Using MACE-MPA-0 in MACE 0.3.16, we calculated the formation energy, Poisson's ratio and Debye temperature of 9 crystals of space group Pm, and the results are collected in the table below.

| crystal | formation energy (eV/atom) | Poisson's ratio | elastic Debye temperature (K) |
|---|---|---|---|
| Ti4Ni3RuSi4 | -0.8393 | 0.292 | 512 |
| PdPt3Si4 | -0.6602 | 0.336 | 330 |
| Nb3Pd4WSi4 | -0.6016 | 0.337 | 397 |
| CoNi5Ir2Si8 | -0.5539 | 0.314 | 434 |
| CoPtSi | -0.4849 | 0.362 | 322 |
| Ni3IrSiGe3 | -0.3722 | 0.311 | 357 |
| AlGaIn3As2P3 | -0.2988 | 0.312 | 286 |
| Re3MoSb2S4 | -0.2650 | 0.251 | 274 |
| NiAg2PtSi4 | -0.1410 | 0.347 | 249 |

Of all the crystals here, NiAg2PtSi4 has the highest formation energy, at -0.1410 eV/atom, and Ti4Ni3RuSi4 the lowest formation energy, at -0.8393 eV/atom. Where the formation energy is higher, the Debye temperature is usually lower. One pair that breaks the pattern is CoNi5Ir2Si8 and PdPt3Si4. Although CoNi5Ir2Si8 has a higher formation energy (-0.5539 eV/atom, compared with -0.6602 eV/atom for PdPt3Si4), its Debye temperature is higher (434 K, compared with 330 K).